Here are 18 crystals that contain tungsten, with their minimum optical phonon frequency, transverse speed of sound, Poisson's ratio and shear modulus as calculated with PBEsol using SIESTA.

```json
[
  {"crystal": "WC (WC type)", "min. optical phonon at Γ (cm⁻¹)": 588.63, "transverse speed of sound (km/s)": 4.339, "Poisson's ratio": 0.2104, "shear modulus (GPa)": 296.45},
  {"crystal": "WP (WC type)", "min. optical phonon at Γ (cm⁻¹)": 401.07, "transverse speed of sound (km/s)": 3.477, "Poisson's ratio": 0.2566, "shear modulus (GPa)": 150.01},
  {"crystal": "WSi (WC type)", "min. optical phonon at Γ (cm⁻¹)": 327.34, "transverse speed of sound (km/s)": 3.098, "Poisson's ratio": 0.2822, "shear modulus (GPa)": 114.38},
  {"crystal": "WSi2 (I4/mmm)", "min. optical phonon at Γ (cm⁻¹)": 262.38, "transverse speed of sound (km/s)": 4.475, "Poisson's ratio": 0.1649, "shear modulus (GPa)": 197.64},
  {"crystal": "WGe (WC type)", "min. optical phonon at Γ (cm⁻¹)": 212.17, "transverse speed of sound (km/s)": 2.747, "Poisson's ratio": 0.2855, "shear modulus (GPa)": 101.67},
  {"crystal": "TaNbW2 (Pmmm)", "min. optical phonon at Γ (cm⁻¹)": 146.12, "transverse speed of sound (km/s)": 2.255, "Poisson's ratio": 0.3586, "shear modulus (GPa)": 82.05},
  {"crystal": "TaVW2 (Pmmm)", "min. optical phonon at Γ (cm⁻¹)": 145.00, "transverse speed of sound (km/s)": 2.282, "Poisson's ratio": 0.3586, "shear modulus (GPa)": 83.63},
  {"crystal": "TaW2Mo (Pmmm)", "min. optical phonon at Γ (cm⁻¹)": 144.62, "transverse speed of sound (km/s)": 2.788, "Poisson's ratio": 0.3078, "shear modulus (GPa)": 129.74},
  {"crystal": "TiTaW2 (Pmmm)", "min. optical phonon at Γ (cm⁻¹)": 128.02, "transverse speed of sound (km/s)": 2.141, "Poisson's ratio": 0.3680, "shear modulus (GPa)": 70.48},
  {"crystal": "ReW3 (Immm)", "min. optical phonon at Γ (cm⁻¹)": 106.18, "transverse speed of sound (km/s)": 2.866, "Poisson's ratio": 0.2989, "shear modulus (GPa)": 162.49},
  {"crystal": "SrWO3 (cubic perovskite)", "min. optical phonon at Γ (cm⁻¹)": 102.69, "transverse speed of sound (km/s)": 3.140, "Poisson's ratio": 0.3248, "shear modulus (GPa)": 83.20},
  {"crystal": "Zn4WO7 (F-43m)", "min. optical phonon at Γ (cm⁻¹)": 66.83, "transverse speed of sound (km/s)": 2.491, "Poisson's ratio": 0.3943, "shear modulus (GPa)": 36.85},
  {"crystal": "ZnWN2 (P6_3/mmc)", "min. optical phonon at Γ (cm⁻¹)": 64.86, "transverse speed of sound (km/s)": 3.612, "Poisson's ratio": 0.2874, "shear modulus (GPa)": 153.09},
  {"crystal": "CdWN2 (P6_3/mmc)", "min. optical phonon at Γ (cm⁻¹)": 37.00, "transverse speed of sound (km/s)": 2.684, "Poisson's ratio": 0.3235, "shear modulus (GPa)": 85.20},
  {"crystal": "WSe3 (P-1)", "min. optical phonon at Γ (cm⁻¹)": 34.76, "transverse speed of sound (km/s)": 2.012, "Poisson's ratio": 0.2808, "shear modulus (GPa)": 31.74},
  {"crystal": "CaWO3 (cubic perovskite)", "min. optical phonon at Γ (cm⁻¹)": -55.03, "transverse speed of sound (km/s)": 2.761, "Poisson's ratio": 0.3804, "shear modulus (GPa)": 56.27},
  {"crystal": "WO3 (P4/nmm)", "min. optical phonon at Γ (cm⁻¹)": -153.02, "transverse speed of sound (km/s)": 3.826, "Poisson's ratio": 0.2720, "shear modulus (GPa)": 101.06},
  {"crystal": "CrWO6 (P4/mmm)", "min. optical phonon at Γ (cm⁻¹)": -528.34, "transverse speed of sound (km/s)": 4.703, "Poisson's ratio": 0.2833, "shear modulus (GPa)": 119.64}
]
```

By and large, the higher the shear modulus, the lower the Poisson's ratio. Not every pair fits. With a shear modulus of 85.20 GPa, CdWN2 is ahead of WSe3 at 31.74 GPa, but its Poisson's ratio of 0.3235 is higher than the 0.2808 of WSe3. Looking at Poisson's ratio alone, Zn4WO7 leads with 0.3943, and WSi2 trails with 0.1649. Split the table in two. The 4 crystals that contain tantalum average 0.3483 in Poisson's ratio, the remainder 0.2889.

In the table below, a negative phonon frequency is the usual shorthand for an imaginary one, and an imaginary frequency means the structure is not stable in this form.